## Calculated c-axis Drude plasma energy, Young's modulus and elastic constant C44 of elemental crystals

I calculated the c-axis Drude plasma energy, Young's modulus and elastic constant C44 of 10 elemental crystals with PBEsol, running the unnamed code, and set out the values in the table below.

| crystal | c-axis Drude plasma energy (eV) | Young's modulus (GPa) | C44 (GPa) |
|---|---|---|---|
| Ba (bcc) | 3.021 | 15 | 11.27 |
| Cu (hcp) | 8.931 | 157 | 49.53 |
| Ag (P6_3/mmc) | 8.989 | 97 | 30.18 |
| Tc (hcp) | 9.402 | 398 | 146.73 |
| Os (hcp) | 9.496 | 698 | 276.13 |
| Re (hcp) | 8.880 | 491 | 174.33 |
| Lu (hcp) | 5.509 | 87 | 34.66 |
| Y (hcp) | 5.227 | 66 | 25.99 |
| Ti (hcp) | 4.022 | 121 | 41.87 |
| Zr (hcp) | 4.490 | 85 | 22.37 |

Looking down the table, I see that the crystals with a higher c-axis Drude plasma energy mostly show a higher Young's modulus too. I note an exception in Ag and Re. Although Ag has a higher c-axis Drude plasma energy (8.989 eV) than Re (8.880 eV), its Young's modulus of 97 GPa is lower than the 491 GPa found for Re. Of the crystals in the table, Os has the highest c-axis Drude plasma energy, 9.496 eV, and Ba the lowest, 3.021 eV.